**Computed density, mean nearest-neighbour distance and formation energy of some crystals of space group P3m1**

The table collects calculated density, mean nearest-neighbour distance and formation energy for 8 crystals of space group P3m1. The method was r2SCAN, and the unnamed program.

| crystal | density (g/cm³) | mean nearest-neighbour distance (Å) | formation energy (eV/atom) |
|---|---|---|---|
| TiSn3O8 | 2.7 | 1.86 | -1.8006 |
| TiSi5C6 | 3.3 | 1.90 | -0.3050 |
| CsScWMoO8 | 4.1 | 1.91 | -2.6543 |
| Ti2NbAlC2 | 5.1 | 2.25 | -0.8621 |
| NbAlN2 | 5.1 | 1.94 | -1.0281 |
| HfTi3Al2C2 | 5.7 | 2.32 | -0.7957 |
| InAu2Pd | 14.1 | 2.77 | -0.1350 |
| Ta2WCN2 | 15.2 | 2.20 | -0.9018 |

Of all the crystals listed, InAu2Pd has the largest mean nearest-neighbour distance (2.77 Å) and TiSn3O8 the smallest (1.86 Å). Crystals with a higher density mostly have a larger mean nearest-neighbour distance as well. Not every pair fits, however. For Ta2WCN2 and HfTi3Al2C2 the density is 15.2 g/cm³ and 5.7 g/cm³, and the mean nearest-neighbour distance is 2.20 Å and 2.32 Å, so the higher density here goes with the smaller mean nearest-neighbour distance.